We calculated the Poisson's ratio, shear modulus and band gap of 6 crystals that contain aluminium with LDA, using GPAW 26.7.0, and the results are given below.

\begin{tabular}{lrrr}
\hline
crystal & Poisson's ratio & shear modulus (GPa) & band gap (eV) \\
\hline
Li2AlAg (Heusler) & 0.3121 & 24 & 0.00 \\
Al2CoRu (P4/mmm) & 0.2650 & 121 & 0.00 \\
Al2CoIr (P4/mmm) & 0.2689 & 127 & 0.00 \\
YAlIn2N4 (P2/m) & 0.2553 & 109 & 0.50 \\
AlGa2SbP2 (I-4m2) & 0.2681 & 43 & 0.55 \\
BaSrNbAlO6 (F-43m) & 0.2451 & 117 & 3.14 \\
\hline
\end{tabular}

On the whole, the Poisson's ratio fell as the band gap rose, though not in every case. AlGa2SbP2 and Al2CoRu went against this. AlGa2SbP2 had the larger band gap, 0.55 eV against 0.00 eV, but its Poisson's ratio, 0.2681, was higher than the 0.2650 of Al2CoRu. Whether all of these crystals can be made was not settled by the calculations, and some are known only on paper.